Calculated net spin moments per atom for crystals that contain oxygen

Quantum ESPRESSO 7.5 was used to calculate net spin moments per atom at the WC level for 12 crystals that contain oxygen, and the table reports the values obtained. The crystal structures were relaxed beforehand with PBEsol. Mean atomic mass is listed for reference. It is determined by the formula and not by the calculations.

```
crystal     structure  mean atomic mass (u)  net moment per atom (μB)
HfFe2PbO6          R3                  59.3                     0.000
Sr2FeTeO6       Fm-3m                  45.5                     0.414
MgNi2O3         P-3m1                  31.6                     0.667
Zn5CuO6          P3m1                  40.5                     0.003
MgCo4O8           R3m                  29.8                     0.461
MnNiAs2O6         R3m                  35.9                     0.500
FePb2TeO6       Fm-3m                  69.4                     0.418
LiMnPO4          Pnma                  22.4                     0.714
Ti2CdNiO6          R3                  36.3                     0.200
LiMg2Mn3O8        R3m                  24.9                     0.571
La2AlRuO6        I4/m                  50.2                     0.098
NiAs2O6         P-31m                  33.8                     0.222
```

Mean atomic mass and net spin moment per atom tend to move in opposite directions in this table. The tendency does not hold for FePb2TeO6 compared with Zn5CuO6. Although the mean atomic mass of FePb2TeO6 is higher (69.4 u against 40.5 u), its net spin moment per atom, 0.418 μB, is larger than the 0.003 μB of Zn5CuO6. MnNiAs2O6 and Ti2CdNiO6 have nearly the same mean atomic mass (35.9 u and 36.3 u) but clearly different net spin moments per atom (0.500 μB and 0.200 μB).